### Change in volume per atom and distance to the site's neighbours for a set of point defects in crystals that contain sulfur

This table lists 10 point defects in crystals that contain sulfur with their change in volume per atom and distance to the site's neighbours. All values were calculated with rVV10 in the unnamed plane-wave code.

```
crystal     crystal structure                                                               defect  change in volume (%)  mean distance to neighbours (Å)
Bi2Te2S                  R-3m                                                             14.3% Si                 -0.66                            3.003
InSbTe2S                  R3m                                           Se-doped, cell of 35 atoms                 -0.61                            2.846
ZrWTe2S2                P-6m2                                           Sb-doped, cell of 24 atoms                 -0.56                            2.815
Ga3Se2S                  P3m1                                           As-doped, cell of 36 atoms                 -0.37                            2.433
WMoSe3S                Pmn2_1                                           Fe-doped, cell of 24 atoms                 -0.25                            2.493
GaS                  P6_3/mmc                                           Al-doped, cell of 32 atoms                  0.02                            2.364
NbWS4                   P-6m2                                           Ta-doped, cell of 24 atoms                  0.06                            2.478
InSbS                    C2/m                                           Se-doped, cell of 36 atoms                  0.50                            2.736
Ge2Sn2Se3S                 Pm                                                               25% Tl                  0.61                            3.072
GeS2                     Ibam  In-doped, −2.4% biaxial strain in the (001) plane, cell of 36 atoms                  1.49                            2.516
```

At the top end of the distance to the site's neighbours range stands Ge2Sn2Se3S with 25% Tl with 3.072 Å. The bottom end is Al-doped GaS with 2.364 Å. Sorting the entries by distance to the site's neighbours does not put them in any recognisable order of change in volume per atom.